Overview of the calculated net spin moments per atom of crystals of four elements

For 12 crystals of four elements, the net spin moments per atom were calculated with LDA. The calculations were performed with VASP, and the results are collected in the table. Prior to these calculations, all structures had been relaxed with PBE+D3(BJ). The column for the mean atomic mass contains no calculated results, since this quantity is determined by the formula.

| crystal | net moment per atom (μB) | mean atomic mass (u) |
|---|---|---|
| V2Mo2TeS7 (P3m1) | 0.060 | 53.82 |
| VWMo2S8 (P-6m2) | 0.003 | 56.93 |
| MgCuPI (R3m) | 0.000 | 61.43 |
| VWSeS3 (P3m1) | 0.076 | 68.32 |
| V2W2TeS7 (P3m1) | 0.064 | 68.47 |
| V2Pt2TeS7 (P3m1) | 0.064 | 70.34 |
| TaVSe2S2 (P3m1) | 0.122 | 75.66 |
| ZrHfVSe6 (P3m1) | 0.199 | 88.28 |
| ZrHf2VSe8 (P-3m1) | 0.090 | 94.24 |
| Hf3V2Te2Se8 (P3m1) | 0.149 | 101.62 |
| CrWGe2Te6 (R3) | 0.446 | 114.67 |
| ZrHf2VTe8 (P-3m1) | 0.101 | 126.66 |

With 0.446 μB, CrWGe2Te6 has the largest net spin moment per atom of all crystals in the table, whereas the net spin moment per atom of MgCuPI is smallest, at 0.000 μB. The net spin moments per atom and mean atomic masses in the table are broadly correlated: crystals with a larger net spin moment per atom mostly show a higher mean atomic mass. An exception to this trend is ZrHfVSe6: its net spin moment per atom is larger than that of ZrHf2VTe8 (0.199 μB vs 0.101 μB), yet its mean atomic mass is lower (88.28 u vs 126.66 u).